The table below has 14 films with (11-20) faces that contain arsenic in it. The columns are band gap, electron affinity, ionisation energy and mean nearest-neighbour distance. None of it is measured. It all comes from PBEsol runs in the unnamed code.

```json
[
  {"crystal": "Al2GaAs3(11-20)", "crystal structure": "P3m1", "film": "4.0 Å", "band gap (eV)": 1.733, "electron affinity (eV)": 3.8, "ionisation energy (eV)": 5.51, "mean nearest-neighbour distance (Å)": 2.3945},
  {"crystal": "Ga2AsP(11-20)", "crystal structure": "P3m1", "film": "5.9 Å", "band gap (eV)": 0.855, "electron affinity (eV)": 4.6, "ionisation energy (eV)": 5.47, "mean nearest-neighbour distance (Å)": 2.3564},
  {"crystal": "Al2GaAs2P(11-20)", "crystal structure": "P3m1", "film": "7.9 Å", "band gap (eV)": 1.059, "electron affinity (eV)": 4.3, "ionisation energy (eV)": 5.36, "mean nearest-neighbour distance (Å)": 2.3862},
  {"crystal": "Ga2In3As2P3(11-20)", "crystal structure": "R3m", "film": "4.1 Å", "band gap (eV)": 1.655, "electron affinity (eV)": 3.7, "ionisation energy (eV)": 5.35, "mean nearest-neighbour distance (Å)": 2.4249},
  {"crystal": "ZnAl4As4Se(11-20)", "crystal structure": "R3m", "film": "6.0 Å", "band gap (eV)": 0.354, "electron affinity (eV)": 5.0, "ionisation energy (eV)": 5.35, "mean nearest-neighbour distance (Å)": 2.4165},
  {"crystal": "Ga5AsP4(11-20)", "crystal structure": "R3m", "film": "5.8 Å", "band gap (eV)": 0.274, "electron affinity (eV)": 5.0, "ionisation energy (eV)": 5.32, "mean nearest-neighbour distance (Å)": 2.3473},
  {"crystal": "In3AsP2(11-20)", "crystal structure": "P3m1", "film": "8.4 Å", "band gap (eV)": 1.122, "electron affinity (eV)": 4.0, "ionisation energy (eV)": 5.12, "mean nearest-neighbour distance (Å)": 2.5400},
  {"crystal": "ZnInAsSe(11-20)", "crystal structure": "R3m", "film": "16.7 Å", "band gap (eV)": 0.789, "electron affinity (eV)": 4.3, "ionisation energy (eV)": 5.12, "mean nearest-neighbour distance (Å)": 2.4733},
  {"crystal": "In5As3P2(11-20)", "crystal structure": "R3m", "film": "8.5 Å", "band gap (eV)": 1.010, "electron affinity (eV)": 4.0, "ionisation energy (eV)": 5.04, "mean nearest-neighbour distance (Å)": 2.5635},
  {"crystal": "In3AsPN(11-20)", "crystal structure": "P3m1", "film": "6.0 Å", "band gap (eV)": 0.506, "electron affinity (eV)": 4.5, "ionisation energy (eV)": 5.01, "mean nearest-neighbour distance (Å)": 2.3426},
  {"crystal": "ZnSnSbAs(11-20)", "crystal structure": "R3m", "film": "4.3 Å", "band gap (eV)": 0.624, "electron affinity (eV)": 4.3, "ionisation energy (eV)": 4.89, "mean nearest-neighbour distance (Å)": 2.5165},
  {"crystal": "BaMg2As2(11-20)", "crystal structure": "P-3m1", "film": "11.2 Å", "band gap (eV)": 1.012, "electron affinity (eV)": 3.0, "ionisation energy (eV)": 4.04, "mean nearest-neighbour distance (Å)": 2.7628},
  {"crystal": "KHgAs(11-20)", "crystal structure": "P6_3/mmc", "film": "9.0 Å", "band gap (eV)": 0.794, "electron affinity (eV)": 3.1, "ionisation energy (eV)": 3.89, "mean nearest-neighbour distance (Å)": 2.7765},
  {"crystal": "SrCuAs(11-20)", "crystal structure": "P6_3/mmc", "film": "6.3 Å", "band gap (eV)": 0.159, "electron affinity (eV)": 3.6, "ionisation energy (eV)": 3.78, "mean nearest-neighbour distance (Å)": 2.5761}
]
```

- Now compare the mean nearest-neighbour distance with the electron affinity. A larger mean nearest-neighbour distance mostly comes with a smaller electron affinity.
- Here's an exception. The mean nearest-neighbour distance of ZnSnSbAs(11-20), 2.5165 Å, is larger than the 2.3945 Å of Al2GaAs3(11-20). Even so, the electron affinity of ZnSnSbAs(11-20) is larger: 4.3 eV, where Al2GaAs3(11-20) has 3.8 eV.
- Another exception is ZnAl4As4Se(11-20) and In3AsPN(11-20). Of the two, ZnAl4As4Se(11-20) has the larger mean nearest-neighbour distance, 2.4165 Å to 2.3426 Å. Yet the electron affinity of ZnAl4As4Se(11-20) is larger, 5.0 eV to 4.5 eV.